For 12 point defects in crystals that contain silicon, the outward shift of the neighbours and defect formation energy were calculated with PBE, using GPAW 26.7.0, and are collected in the table that follows.

| crystal | crystal structure | defect | mean outward shift of neighbours (Å) | defect formation energy (eV) |
|---|---|---|---|---|
| Si9Sn | Cm | Si vacancy (site 3 of 9), cell of 29 atoms | -0.6 | 2.0 |
| SiGe | Cm | Ge vacancy (site 2 of 4), cell of 31 atoms | -0.3 | 2.6 |
| SiGe15 | Pm | Ge vacancy (site 14 of 15), cell of 31 atoms | -0.2 | 2.1 |
| Si7Ge | R3m | Si vacancy (site 1 of 7), cell of 31 atoms | -0.1 | 2.4 |
| Si3Ge | R-3m | Si vacancy (next to 4 Si), cell of 31 atoms | -0.1 | 3.1 |
| Co3IrSi4 | R3 | Si-on-Ir antisite, cell of 32 atoms | 0.0 | 3.5 |
| SiGe2Sn | Cm | Si-on-Ge antisite (site 4 of 4), cell of 32 atoms | 0.0 | 0.1 |
| SiGe5N8 | I-4 | Ge vacancy (site 1 of 2), cell of 27 atoms | 0.0 | 7.6 |
| BaLi2Si | Pmmn | Ba vacancy, cell of 31 atoms | 0.0 | 2.2 |
| Zr2SiGeO8 | I-4 | Ge-on-Zr antisite (site 2 of 2), cell of 24 atoms | 0.0 | 8.3 |
| SiC | R3m | Si vacancy (site 3 of 5), cell of 39 atoms | 0.3 | 6.3 |
| Si5Ge2C | I-4 | Ge-on-C antisite, cell of 32 atoms | 0.4 | 0.6 |

The defect formation energy ranges from 0.1 eV for the Si-on-Ge antisite in SiGe2Sn to 8.3 eV for the Ge-on-Zr antisite in Zr2SiGeO8. No clear tendency links the outward shift of the neighbours with the defect formation energy in this set of crystals.

The defect energies are for neutral defects, with atoms exchanged with the pure elements.